Computed mean nearest-neighbour distance and surface energy for films that contain hafnium

Below are 15 films that contain hafnium with their mean nearest-neighbour distance and surface energy. We computed them with MACE-MPA-0, using MACE 0.3.16.

\begin{tabular}{lrrrr}
\hline
crystal & crystal structure & film & mean nearest-neighbour distance (Å) & surface energy (J/m²) \\
\hline
HfC(001) & rock salt & 9.3 Å & 2.282 & 2.016 \\
ZrHfS4(100) & I-4m2 & 5.1 Å & 2.418 & 0.208 \\
HfSi(10-10) & NiAs type & 12.8 Å & 2.678 & 1.382 \\
Hf4N3(11-20) & R3m & 4.8 Å & 2.108 & 2.093 \\
HfReSi(10-10) & P-62m & 12.0 Å & 2.563 & 2.777 \\
HfTiSi2(100) & Pmn2\_1 & 3.7 Å & 2.547 & 1.822 \\
Sr2HfSnO6(100) & I4/m & 5.8 Å & 2.101 & 1.032 \\
Hf2CO(10-10) & R-3m & 4.7 Å & 2.110 & 2.295 \\
HfTa2O6(100) & I4/mmm & 5.3 Å & 2.072 & 1.057 \\
HfGeO4(010) & P2\_1/m & 5.8 Å & 1.822 & 0.266 \\
HfTiO4(110) & I4\_1md & 9.4 Å & 1.901 & 0.799 \\
HfNbCN(11-20) & R3m & 6.3 Å & 2.103 & 2.549 \\
ZrHfCo4Si4(010) & C2/m & 7.5 Å & 2.332 & 2.371 \\
HfNiSn(110) & half-Heusler & 10.8 Å & 2.606 & 1.644 \\
HfB2(11-20) & P6/mmm & 10.9 Å & 1.994 & 2.997 \\
\hline
\end{tabular}

Knowing the surface energy of a crystal here does not tell much about its mean nearest-neighbour distance. Across the table, the mean nearest-neighbour distance ranges from 1.822 Å for HfGeO4(010) to 2.678 Å for HfSi(10-10).